Computed Debye temperature, Young's modulus and elastic constant C11 of selected crystals of two elements

Listed here are 10 crystals of two elements together with their Debye temperature, Young's modulus and elastic constant C11. The values come from r2SCAN calculations run in the unnamed code.

| crystal | elastic Debye temperature (K) | Young's modulus (GPa) | C11 (GPa) |
|---|---|---|---|
| PtBi (NiAs type) | 178 | 91 | 154.1 |
| PtSb (NiAs type) | 200 | 93 | 181.2 |
| PbSe (rock salt) | 205 | 74 | 128.1 |
| InAs (zinc blende) | 248 | 74 | 82.5 |
| BaS (rock salt) | 255 | 65 | 98.5 |
| ZnS (rock salt) | 431 | 137 | 155.5 |
| CeO2 (fluorite) | 465 | 206 | 363.9 |
| Al2Co (antifluorite) | 490 | 145 | 206.8 |
| CoSi2 (fluorite) | 563 | 207 | 267.7 |
| AlP (NiAs type) | 566 | 143 | 198.8 |

The highest Debye temperature in the table belongs to AlP, at 566 K, and the lowest to PtBi, at 178 K. On the whole, the Young's modulus and the Debye temperature rise together: a higher Young's modulus mostly goes with a higher Debye temperature. One exception is PtBi. Its Young's modulus of 91 GPa is higher than the 65 GPa of BaS, but its Debye temperature, 178 K, is lower than that of BaS, 255 K.